# Calculated electron affinity, ionisation energy and minimum direct gap of films with (100) faces

The table below lists the electron affinity, ionisation energy and minimum direct gap of 7 films with (100) faces, all calculated with LDA in VASP. A separate method, r2SCAN, was used to relax the crystal structures before these calculations were run.

| crystal | crystal structure | film | electron affinity (eV) | ionisation energy (eV) | minimum direct gap (eV) |
|---|---|---|---|---|---|
| Li2CN2(100) | I4/mmm | 3.7 Å | 1.6 | 5.192 | 3.59 |
| AlInAs2(100) | Pmn2_1 | 6.2 Å | 4.8 | 5.486 | 0.67 |
| InI(100) | Cmcm | 4.7 Å | 3.7 | 5.716 | 2.04 |
| YClO(100) | P4/nmm | 5.8 Å | 2.6 | 6.266 | 3.89 |
| CaSO4(100) | Cmcm | 3.5 Å | 2.3 | 7.446 | 5.11 |
| ZrS2(100) | Pca2_1 | 9.6 Å | 3.4 | 4.585 | 1.32 |
| MgZn2Te3(100) | Imm2 | 8.7 Å | 3.7 | 5.599 | 1.93 |

The minimum direct gap and the electron affinity tend to move in opposite directions in this table, although not without exception. Not every pair follows this. The electron affinity of InI(100) (3.7 eV) is larger than that of ZrS2(100) (3.4 eV), even though InI(100) has a larger minimum direct gap, 2.04 eV against 1.32 eV. The largest electron affinity in this table is that of AlInAs2(100), 4.8 eV, while the smallest is that of Li2CN2(100), 1.6 eV.